Calculated Debye temperature, elastic constant C12 and estimated Vickers hardness of crystals that contain antimony

Here we collect calculated values of the Debye temperature, elastic constant C12 and estimated Vickers hardness for 6 crystals that contain antimony. Every value comes from r2SCAN+SOC calculations run in the unnamed plane-wave code.

```
crystal,elastic Debye temperature (K),C12 (GPa),estimated Vickers hardness (GPa)
In4SbAsP2 (R3m),251.82,39,4.2
GaInSbAs (R3m),257.20,34,4.7
Ga7Sb3As4 (R3),309.85,36,6.2
Al4SbAsP2 (R3m),423.62,45,6.6
Ga4SbAsP2 (R3m),355.47,42,6.9
Ga7Sb3P4 (R3),352.59,40,7.0
```

- There is a tendency, rather than a strict rule, for a higher elastic constant C12 to accompany a higher Debye temperature.
- One case running against this is In4SbAsP2, whose elastic constant C12 (39 GPa) exceeds that of GaInSbAs (34 GPa) while its Debye temperature (251.82 K) is lower than that of GaInSbAs (257.20 K).
- Consider Al4SbAsP2 423.62 K, Ga4SbAsP2 355.47 K, In4SbAsP2 251.82 K. Here a single element moves down its group, and with each step the Debye temperature becomes smaller.